Calculated outward shift of the neighbours, defect formation energy and maximum shift of a host atom of point defects in crystals that contain hafnium

Here 10 point defects in crystals that contain hafnium are set side by side by their outward shift of the neighbours, defect formation energy and maximum shift of a host atom. Every value was computed with PBE using CP2K 2026.2.

```
crystal,crystal structure,defect,mean outward shift of neighbours (Å),defect formation energy (eV),max. shift of a host atom (Å)
HfTiPb2O6,Pmm2,"Hf-on-Ti antisite, cell of 40 atoms",0.075,-1.46,0.101
ZrHfO4,I4_1/a,"Zr-on-Hf antisite, cell of 24 atoms",0.033,0.53,0.034
HfB2,P6/mmm,"Hf vacancy, +1.6% biaxial strain in the (0001) plane, cell of 23 atoms",-0.005,5.88,0.020
Zr2HfTiO8,I-4,"O vacancy (3-fold site), cell of 23 atoms",-0.026,5.75,0.231
HfTi3O8,Pm,"O vacancy (site 5 of 8), cell of 23 atoms",-0.034,5.81,0.328
HfTiSn2S8,C2/m,"Hf-on-Sn antisite, cell of 24 atoms",-0.066,-4.09,0.144
ZrHf3O8,I-42m,"O vacancy (next to 1 Hf and 1 Zr), cell of 23 atoms",-0.088,5.98,0.222
Hf3TiO8,I-42m,"O vacancy (4-fold site), cell of 23 atoms",-0.142,5.66,0.157
Zr2HfS6,–,"Zr vacancy, sheet, cell of 26 atoms",-0.302,7.08,1.952
HfSiO4,I-4m2,"O vacancy, +1% biaxial strain in the (001) plane, cell of 23 atoms",-0.340,5.72,0.340
```

The maximum shift of a host atom and the outward shift of the neighbours tend to pull in opposite directions: where the maximum shift of a host atom is larger, the outward shift of the neighbours is usually smaller. The trend does not always hold. The O vacancy in HfTi3O8 has a larger maximum shift of a host atom than the O vacancy in Hf3TiO8 (0.328 Å against 0.157 Å), yet its outward shift of the neighbours is larger: -0.034 Å compared with -0.142 Å. A second exception involves the Hf-on-Ti antisite in HfTiPb2O6 and the Hf vacancy in HfB2: the Hf-on-Ti antisite in HfTiPb2O6 has the larger maximum shift of a host atom, 0.101 Å against 0.020 Å, yet its outward shift of the neighbours is larger, at 0.075 Å compared with -0.005 Å for the Hf vacancy in HfB2. A mean maximum shift of a host atom of 0.202 Å for the 7 crystals that contain oxygen stands against 0.705 Å for all the others. Of all the crystals listed, the Zr vacancy in Zr2HfS6 has the largest maximum shift of a host atom, namely 1.952 Å, and the Hf vacancy in HfB2 the smallest, namely 0.020 Å.